## Results for crystals of space group R-3m: Fermi velocity and density of states near the Fermi level

The table below lists the Fermi velocity and density of states near the Fermi level of 14 crystals of space group R-3m, calculated with RPBE in VASP. Structural relaxation preceded these calculations and was performed with PBEsol. Unlike the other columns, the mean atomic mass is obtained from the formula rather than from the calculations.

| crystal | mean atomic mass (u) | mean Fermi velocity (×10⁵ m/s) | DOS within 0.2 eV of the Fermi level (states/eV per atom) |
|---|---|---|---|
| AlCu | 45.3 | 9.578 | 0.3 |
| AlAg | 67.4 | 9.425 | 0.3 |
| GaInTe2 | 109.9 | 9.160 | 0.4 |
| CdSnAs2 | 95.2 | 7.725 | 0.5 |
| HfTaC2 | 95.9 | 7.529 | 0.3 |
| IrMo | 144.1 | 6.363 | 0.8 |
| Ti2CN | 30.4 | 6.073 | 0.3 |
| TiWC2 | 63.9 | 6.068 | 0.3 |
| ScTiC2 | 29.2 | 5.654 | 0.4 |
| RuRe | 143.6 | 5.590 | 1.0 |
| TaCu | 122.2 | 5.461 | 0.8 |
| TaW | 182.4 | 5.088 | 1.1 |
| CoRu | 80.0 | 4.237 | 1.3 |
| CoPd | 82.7 | 3.562 | 1.1 |

The highest Fermi velocity in the table belongs to AlCu (9.578 ×10⁵ m/s), the lowest to CoPd (3.562 ×10⁵ m/s). The table shows a tendency for the Fermi velocity to be lower in crystals whose density of states near the Fermi level is higher. CdSnAs2 and TiWC2 run against this tendency. CdSnAs2 has the higher density of states near the Fermi level of the two (0.5 states/eV per atom and 0.3 states/eV per atom), while its Fermi velocity is higher (7.725 ×10⁵ m/s and 6.068 ×10⁵ m/s). Likewise, GaInTe2 has a higher density of states near the Fermi level than Ti2CN (0.4 states/eV per atom versus 0.3 states/eV per atom), while its Fermi velocity is higher, at 9.160 ×10⁵ m/s against 6.073 ×10⁵ m/s.